Computed formation energy and net spin moment per atom of selected crystals that contain vanadium

Calculations with PBEsol in VASP supplied the formation energy and net spin moment per atom shown below for 12 crystals that contain vanadium.

| crystal | structure | formation energy (eV/atom) | net moment per atom (μB) |
|---|---|---|---|
| Zr3V | Fm-3m | 0.184 | 0.46 |
| Cs3V2CrF12 | Amm2 | -2.859 | 0.39 |
| Cs4V2S5 | Cm | -0.879 | 0.36 |
| TiV2MoO8 | P-1 | -2.493 | 0.28 |
| Li2VAlO4 | Pmmn | -2.438 | 0.25 |
| TiV2Fe3 | P-3m1 | -0.259 | 0.25 |
| BiVO4 | P-4m2 | -1.519 | 0.12 |
| LaVGe4 | F222 | -0.068 | 0.11 |
| V3PtSi4 | Pm | -0.371 | 0.09 |
| VAl2Fe4W | P4/mmm | -0.364 | 0.09 |
| RbVF3 | cubic perovskite | -2.620 | 0.00 |
| VMnB4 | Pmmm | -0.541 | 0.00 |

No consistent connection between the net spin moment per atom and the formation energy can be seen among these crystals.

Such calculations leave open whether each of these crystals can be made, and some of them exist only on paper.